# Crystals of three elements: densities of states near the Fermi level

With r2SCAN in VASP, the densities of states near the Fermi level were calculated for 20 crystals of three elements. The table collects the results. Before these calculations, the crystal structures had been relaxed with PBEsol. The column for mean atomic mass comes straight from the formula of each crystal, not from the calculations.

\begin{tabular}{lrrr}
\hline
crystal & structure & mean atomic mass (u) & DOS within 0.2 eV of the Fermi level (states/eV per atom) \\
\hline
ZnCd2N2 & I4/mmm & 63.6 & 0.079 \\
MoSiGe & P4/mmm & 65.6 & 0.103 \\
CaCu2Si2 & I4/mmm & 44.7 & 0.287 \\
CuPtGe2 & Pnnm & 101.0 & 0.317 \\
InFeO3 & R-3c & 43.7 & 0.331 \\
LuYHg6 & R-3m & 183.4 & 0.352 \\
ZrTiGe2 & Pmmn & 71.1 & 0.356 \\
Al5NiCu2 & Pmm2 & 40.1 & 0.363 \\
Ti2NbN3 & I4/mmm & 38.4 & 0.411 \\
YMnSi & P4/nmm & 57.3 & 0.482 \\
FeCo3Si2 & C2/m & 48.1 & 0.497 \\
In2AuSb3 & P-3m1 & 132.0 & 0.513 \\
Sc2Pd2Pb & P4/mbm & 102.0 & 0.530 \\
FeCoSi4 & R-3m & 37.9 & 0.558 \\
TiMo2N & P6\_3/mmc & 63.4 & 0.634 \\
HfNbO4 & P-4m2 & 55.9 & 0.663 \\
Fe3PdPt3 & R3 & 122.7 & 0.666 \\
MnFe3N & P4/mmm & 47.3 & 0.715 \\
Co2NiPd & P4/mmm & 70.7 & 0.807 \\
YTiGe & P4/nmm & 69.8 & 0.920 \\
\hline
\end{tabular}

At the top end of the density of states near the Fermi level range stands YTiGe with 0.920 states/eV per atom. The bottom end is ZnCd2N2 with 0.079 states/eV per atom. In this table, density of states near the Fermi level and mean atomic mass show no clear relation. A mean density of states near the Fermi level of 0.668 states/eV per atom is found for the 3 crystals that contain palladium, and one of 0.446 states/eV per atom for all others.